Volume per atom and density of crystals that contain scandium

The table below lists the volume per atom and density of 8 crystals that contain scandium, all calculated with SevenNet-0 in SevenNet.

\begin{tabular}{lrrr}
\hline
crystal & structure & volume per atom (Å³) & density (g/cm³) \\
\hline
Sc5GaN6 & C2/m & 11.179 & 4.686 \\
Sc5InN6 & Cmmm & 11.733 & 4.997 \\
ScGaO3 & C2/m & 12.161 & 4.443 \\
ScInN2 & C2/m & 12.262 & 6.357 \\
ScNi2 & cubic Laves & 13.674 & 6.571 \\
ScFeS3 & cubic perovskite & 16.328 & 4.006 \\
LiSc2Ir & Heusler & 17.551 & 6.837 \\
ScCuS2 & I-42d & 21.401 & 3.348 \\
\hline
\end{tabular}

Looking at volume per atom alone, ScCuS2 leads with 21.401 Å³, and Sc5GaN6 trails with 11.179 Å³. No clear pattern links density and volume per atom among these crystals. A crystal's density follows from two numbers: the mean atomic mass and the volume per atom. Dividing the first, in u, by the second, in Å³, and multiplying by 1.6605 yields g/cm³.